The table lists the formation energy, density and mean nearest-neighbour distance of 12 crystals that contain silicon, calculated with r2SCAN in VASP.

| crystal | structure | formation energy (eV/atom) | density (g/cm³) | mean nearest-neighbour distance (Å) |
|---|---|---|---|---|
| Ir7Si2Ge2 | P3m1 | -0.146 | 15.4 | 2.447 |
| Ta3Si | P4_2/n | -0.472 | 14.1 | 2.577 |
| WSiGe | C2/m | -0.075 | 11.1 | 2.610 |
| SiPb3O | Pm-3m | -0.090 | 9.2 | 2.676 |
| Tl6SiGeF14 | Cmmm | -2.516 | 7.2 | 2.144 |
| V3Si | P6_3/mmc | -0.335 | 5.7 | 2.599 |
| Si3Sn5 | P3m1 | 0.206 | 4.8 | 2.631 |
| Ti2CrSiC4 | P3m1 | -0.128 | 3.9 | 1.945 |
| SrSi2 | CdI2 type | -0.417 | 3.4 | 2.673 |
| Sc2Si2B | I4/mmm | -0.120 | 2.8 | 2.206 |
| Si11C5 | Pm | 0.531 | 2.7 | 1.901 |
| Mg3Si2GeP6 | P31m | -0.285 | 2.5 | 2.283 |

The highest formation energy in the table belongs to Si11C5, at 0.531 eV/atom. The lowest formation energy belongs to Tl6SiGeF14, at -2.516 eV/atom. The density and the formation energy show no clear relation in this table. Crystals that contain germanium, 4 in number, average a formation energy of -0.755 eV/atom. The rest average -0.103 eV/atom.